For 16 crystals of space group Pm that contain silicon, the lattice parameter b and minimum optical phonon frequency were calculated with PET-OMat-S using UPET and are given below.

```
crystal	b (Å)	min. optical phonon at Γ (cm⁻¹)
W4Si7Ge	4.586	128.3
Si3Ge3Sb8	4.270	-39.2
ZrIrMo2Si4	3.963	85.6
Co2Pt2SiSn3	3.911	46.5
ZrHf3Si3Ge	3.798	104.1
Ti2NiIrSi4	3.760	83.0
Ti3WSi4	3.701	141.4
Ti3PtSi4	3.662	78.5
Ti3MoSi3Ge	3.658	126.1
Ti2PtWSi4	3.651	64.9
Nb3Ni3Si2GeSn	3.594	77.3
ZrCoPt2Si4	3.333	51.1
TiNi2PdSi4	3.132	122.1
Ni3RuSi4	3.061	137.9
ZrSi3Ge2C2	3.050	59.3
CoRuSiGe	3.031	107.0
```

The data give no clear link between the minimum optical phonon frequency and the lattice parameter b. The highest minimum optical phonon frequency belongs to Ti3WSi4 (141.4 cm⁻¹), the lowest to Si3Ge3Sb8 (-39.2 cm⁻¹).

In the table of phonon frequencies, a negative value represents an imaginary frequency. Such a mode shows that the structure is unstable in the given form.